# Crystals that contain oxygen and their degree of spin polarisation near the Fermi level, maximum atomic spin moment and density of states near the Fermi level

The table lists 11 crystals that contain oxygen together with their degree of spin polarisation near the Fermi level, maximum atomic spin moment and density of states near the Fermi level, as calculated with PBE in VASP 6.6.1. The crystal structures were relaxed beforehand with PBEsol.

```
crystal,structure,degree of spin polarisation (%),max. spin moment of an atom (μB),DOS within 0.2 eV of the Fermi level (states/eV per atom)
Mg2TaFeO6,Fm-3m,97.43,0.9,0.340
SrCaFeBiO6,F-43m,80.86,2.4,0.315
BaFeSn2O6,P4/mmm,99.96,3.6,0.363
BaSrRu2O6,Fm-3m,4.00,1.1,0.537
BaCaRu2O6,Pm,0.95,1.1,0.510
La2TiFeO6,Fm-3m,26.57,2.1,0.622
Fe2O3,R-3c,99.33,0.9,0.776
ScTiO3,R-3c,81.94,0.8,0.419
FeCO3,R-3c,100.00,3.6,0.850
VRuO3,R32,78.25,1.1,0.516
Hf2VO6,P-3m1,100.00,1.1,0.325
```

We see no clear relation between the degree of spin polarisation near the Fermi level and the density of states near the Fermi level in this table. Compare BaFeSn2O6 and FeCO3. Their degree of spin polarisation near the Fermi level values, 99.96 % and 100.00 %, are nearly equal, whereas their density of states near the Fermi level values, 0.363 states/eV per atom and 0.850 states/eV per atom, are clearly apart. FeCO3 comes out on top for density of states near the Fermi level with 0.850 states/eV per atom, while SrCaFeBiO6 sits at the bottom with 0.315 states/eV per atom.